This page collects 10 crystals of space group Fd-3m together with their bulk modulus and formation energy, which we calculated with MACE-MPA-0 using MACE 0.3.16.

```
crystal   bulk modulus (GPa)  formation energy (eV/atom)
Co3Te4                 90.42                       -0.16
AuO2                   98.86                        0.09
Co3Se4                 99.62                       -0.29
Cd2Bi2O7              102.77                       -1.04
Ta2Zn2O7              139.47                       -2.33
Cd2Sb2O7              146.40                       -1.51
Sn2Sb2O7              149.36                       -1.53
Zr3N4                 175.85                       -1.49
Cd2As2O7              178.81                       -1.29
Sc2Sn2O7              204.11                       -2.55
```

Of all the crystals in the table, Sc2Sn2O7 has the highest bulk modulus at 204.11 GPa, while Co3Te4 has the lowest at 90.42 GPa. The bulk modulus and the formation energy broadly move in opposite directions here, with a higher bulk modulus typically paired with a lower formation energy. The tendency does not hold for Cd2As2O7 and Ta2Zn2O7. Although the bulk modulus of Cd2As2O7 is higher (178.81 GPa against 139.47 GPa), its formation energy is higher than that of Ta2Zn2O7 (-1.29 eV/atom against -2.33 eV/atom). The series Cd2As2O7 178.81 GPa, Cd2Sb2O7 146.40 GPa, Cd2Bi2O7 102.77 GPa replaces one element by the next heavier one in its group, and the bulk modulus decreases each time.